Computed surface energy and ionisation energy, films that contain silver

Listed below are 12 films that contain silver with their surface energy and ionisation energy. All values were calculated with PBEsol, using GPAW.

| crystal | crystal structure | film | surface energy (J/m²) | ionisation energy (eV) |
|---|---|---|---|---|
| AgCl(10-10) | wurtzite | 7.3 Å | 0.072 | 6.145 |
| GaAgSe2(110) | I-42d | 4.2 Å | 0.304 | 6.015 |
| LiAgCl2(10-10) | R-3m | 6.5 Å | 0.285 | 5.904 |
| Ag3PS4(100) | Pmn2_1 | 7.5 Å | 0.308 | 5.710 |
| BaAg2SnSe4(010) | I222 | 3.7 Å | 0.251 | 5.685 |
| Ag3IBr2(110) | I4/mmm | 8.7 Å | 0.165 | 5.243 |
| RbHfAgTe3(010) | P2_1/m | 4.2 Å | 0.269 | 5.234 |
| AgBi2S3Br(010) | P2_1/m | 8.0 Å | 0.367 | 5.170 |
| AgI(110) | rock salt | 12.7 Å | 0.288 | 5.142 |
| Ag2S(100) | Cmcm | 7.0 Å | 0.466 | 5.013 |
| RhAgO2(10-10) | P6_3/mmc | 5.3 Å | 1.084 | 4.799 |
| NaAgO(110) | half-Heusler | 3.9 Å | 0.340 | 4.792 |

- On the whole, the ionisation energy is lower where the surface energy is higher.
- GaAgSe2(110) and Ag3IBr2(110) are an exception. The surface energy of GaAgSe2(110), 0.304 J/m², exceeds that of Ag3IBr2(110), 0.165 J/m², yet the ionisation energy of GaAgSe2(110) is higher: 6.015 eV against 5.243 eV.
- Of the crystals listed, RhAgO2(10-10) has the highest surface energy (1.084 J/m²). The lowest belongs to AgCl(10-10) (0.072 J/m²).